# On the elastic constant C13 and Poisson's ratio of crystals that contain niobium

Calculations with SevenNet-l3i5 in SevenNet 0.13.0 gave the elastic constant C13 and Poisson's ratio listed here for 14 crystals that contain niobium.

| crystal | structure | C13 (GPa) | Poisson's ratio |
|---|---|---|---|
| NbCo2Ru | P4/mmm | 164.8 | 0.4145 |
| KNaNb2O6 | R3m | 71.3 | 0.4120 |
| NbAlO4 | I4_1/a | 136.5 | 0.4117 |
| NbPt8 | I4/mmm | 212.1 | 0.3951 |
| Hf2NbMoN4 | I-4m2 | 164.6 | 0.3869 |
| Nb3Co3Si2Ge | P-6 | 187.6 | 0.3450 |
| ZrNbPb2O6 | P4/mmm | 86.0 | 0.3311 |
| NbCrSi3C5 | P3m1 | 117.0 | 0.3240 |
| BaSrNb2O6 | P4/mmm | 92.6 | 0.3113 |
| ZrTaNb2N4 | P3m1 | 214.4 | 0.2984 |
| TaNbVC3 | I4mm | 144.5 | 0.2910 |
| Sr3MgNb2O9 | P-3m1 | 82.7 | 0.2907 |
| TaNbC2 | P-3m1 | 173.7 | 0.2894 |
| TiTa3NbC5 | R3m | 208.5 | 0.2663 |

- At the top of the range in Poisson's ratio stood NbCo2Ru with 0.4145, and at the bottom TiTa3NbC5 with 0.2663.
- We saw no clear link between the elastic constant C13 and the Poisson's ratio of these crystals.
- A close match in elastic constant C13 between NbPt8 and ZrTaNb2N4, 212.1 GPa and 214.4 GPa, did not carry over to the Poisson's ratio, which was 0.3951 and 0.2984.